This table gives calculated values of effective electron mass and band gap for 8 crystals that contain carbon. The calculations were done with r2SCAN in the unnamed code.

```
crystal             electron mass (mₑ)  band gap (eV)
CaCdC2O6 (R-3)                    0.82            4.3
NaLi3C2O6 (P-3m1)                 0.80            4.0
NaLiCO3 (P6_3/mmc)                0.73            3.8
ZrSi4C5 (P3m1)                    0.70            1.3
Na3LiC2O6 (P-6m2)                 0.67            3.9
TiSiC2 (P-4m2)                    0.52            0.8
SnC7 (P-43m)                      0.46            1.6
LuIn3C3 (P6_3/mmc)                0.08            0.5
```

Of the crystals in the table, CaCdC2O6 has the largest band gap, at 4.3 eV, and LuIn3C3 has the smallest, at 0.5 eV. The effective electron mass and the band gap tend to rise together in this table, although not without exception. Not every pair follows this. The band gap of NaLiCO3 (3.8 eV) is smaller than that of Na3LiC2O6 (3.9 eV), even though NaLiCO3 has a larger effective electron mass, 0.73 mₑ against 0.67 mₑ.